Debye temperature and heat capacity at 300 K across crystals that contain calcium

The table covers 19 crystals that contain calcium. Each row gives the Debye temperature and heat capacity at 300 K as calculated with PBEsol in VASP 6.6.1.

```
crystal           structure  elastic Debye temperature (K)  isobaric heat capacity at 300 K (J/(K·mol of atoms))
Sr3CaTe4              Pm-3m                            218                                                    25
CaAuSb         half-Heusler                            227                                                    25
SrCaTe2              P4/mmm                            227                                                    25
SrCa3Te4              Pm-3m                            237                                                    25
CaPd2           cubic Laves                            304                                                    25
Ca2Ge          antifluorite                            315                                                    24
CaCd3F8               Pm-3m                            349                                                    23
CaSi2                P4_332                            353                                                    22
CaCu5                P6/mmm                            355                                                    24
Sr3CaS4               Pm-3m                            359                                                    24
CaMgGe         half-Heusler                            360                                                    24
Ca3Ga3Ge2SnH3            R3                            366                                                    20
SrCaPd4P4              Cmmm                            372                                                    24
Ca4SeS3               Pm-3m                            420                                                    24
SrCaF4               P4/mmm                            421                                                    23
Ca3GeN                Pm-3m                            423                                                    24
SrCa3Zn2N4             Amm2                            431                                                    21
CaSeO4               I4_1/a                            454                                                    19
Ca2RuH6               Fm-3m                            545                                                    12
```

There is a tendency for the heat capacity at 300 K to be lower where the Debye temperature is higher. The trend breaks for Ca4SeS3 and CaSi2. Although Ca4SeS3 has the higher Debye temperature of the two (420 K and 353 K), its heat capacity at 300 K is higher, at 24 J/(K·mol of atoms) against 22 J/(K·mol of atoms). The comparison of SrCaPd4P4 with CaCd3F8 likewise goes against the trend. The Debye temperature of SrCaPd4P4 is higher (372 K vs. 349 K), yet the heat capacity at 300 K of SrCaPd4P4 is higher (24 J/(K·mol of atoms) vs. 23 J/(K·mol of atoms)).